Band gaps of crystals of space group P6_3mc

This table holds calculated band gaps for 14 crystals of space group P6_3mc. The method is PBE, the program Quantum ESPRESSO 7.5. Before these calculations, all structures had been relaxed with PBEsol. The mean atomic mass follows directly from each formula.

```
crystal,mean atomic mass (u),band gap (eV)
TaC,96.5,0.00
NaHgP,84.9,0.00
KSnAs,77.6,0.47
MnFe4W,77.0,0.00
TaMnFe4,76.5,0.00
TaSiC2,58.3,0.00
ZrMoCS,57.8,0.00
HfSiC2,57.6,1.05
NaCdP,55.5,0.18
VInC2,47.4,0.60
KMgAs,46.1,0.39
Ca2GeO4,31.0,3.03
MgS,28.2,3.48
TiSiC2,25.0,1.01
```

As a rule, where the mean atomic mass is higher, the band gap is smaller. Compare KSnAs with ZrMoCS: mean atomic mass 77.6 u against 57.8 u, band gap 0.47 eV against 0.00 eV. The mean atomic mass of KSnAs is higher, and still its band gap is larger. HfSiC2 and KMgAs also run against the tendency, since the mean atomic mass is higher for HfSiC2 (57.6 u against 46.1 u) but the band gap of HfSiC2 (1.05 eV) is larger than that of KMgAs (0.39 eV). With PBE, calculated band gaps tend to fall short of measured ones.